Calculated densities of states near the Fermi level of crystals that contain nickel

Below, 14 crystals that contain nickel are listed together with their densities of states near the Fermi level, which were obtained from WC calculations in GPAW. All calculations were performed on structures previously relaxed with PBE. It should be kept in mind that the mean atomic mass is given by the formula alone.

```
crystal     structure  mean atomic mass (u)  DOS within 0.2 eV of the Fermi level (states/eV per atom)
CoNiSiGe         P2_1                 54.59                                                      0.474
NiPtGe2        Pmc2_1                 99.76                                                      0.284
AlCdNi6C2      P4/mmm                 51.56                                                      0.551
NiSi2        fluorite                 38.29                                                      0.305
Co2NiPtSi4         Pm                 60.50                                                      0.275
HfAlNi          P-62m                 88.06                                                      0.425
Ni3Au2Sn2          Cm                115.35                                                      0.657
NiAgAsI           R3m                 92.10                                                      0.652
NiPtRu2Si4         Pm                 71.03                                                      0.273
BaNi2GeSn        I4mm                 89.21                                                      0.673
ZrAlNi          P-62m                 58.97                                                      0.533
YAlNi           P-62m                 58.19                                                      0.772
Ni3Ag2Sn2        C2/m                 89.89                                                      0.644
CoNiSi2          P2_1                 43.45                                                      0.418
```

The highest density of states near the Fermi level in the table is found for YAlNi (0.772 states/eV per atom), the lowest for NiPtRu2Si4 (0.273 states/eV per atom). In this set, the mean atomic mass and the density of states near the Fermi level appear to be unrelated. The mean atomic mass is nearly the same for ZrAlNi (58.97 u) and YAlNi (58.19 u), but the density of states near the Fermi level differs clearly: 0.533 states/eV per atom against 0.772 states/eV per atom.